We calculated the volumes per atom of 11 crystals of space group P6_3/m with PBEsol in Quantum ESPRESSO 7.5. The table collects the results. The mean atomic mass follows from the formula and is not a calculated result.

```
crystal,volume per atom (Å³),mean atomic mass (u)
SiN2O7,9.7,16.8
Ca3FeN3,15.4,31.2
Ti3S4,18.2,38.8
V3S4,15.8,40.2
Sr3AlN3,18.7,47.4
Ba4Nb2O9,17.5,58.6
Ba3FeN3,21.6,72.8
KMo3Te3,26.0,101.4
FePb3N3,18.3,102.8
Nb3Te4,25.3,112.7
TlMo3Te3,25.0,125.0
```

Among these crystals, KMo3Te3 has the largest volume per atom, at 26.0 Å³, and SiN2O7 the smallest volume per atom, at 9.7 Å³. Crystals with a higher mean atomic mass tend to have a larger volume per atom.

FePb3N3 runs against this tendency: its mean atomic mass is higher than that of Ba3FeN3 (102.8 u vs. 72.8 u), but its volume per atom is smaller (18.3 Å³ vs. 21.6 Å³). The mean atomic mass of KMo3Te3 (101.4 u) is close to that of FePb3N3 (102.8 u), whereas their volume per atom differs clearly, at 26.0 Å³ and 18.3 Å³. The mean volume per atom is 25.4 Å³ for the 3 crystals that contain tellurium and 16.9 Å³ for the others.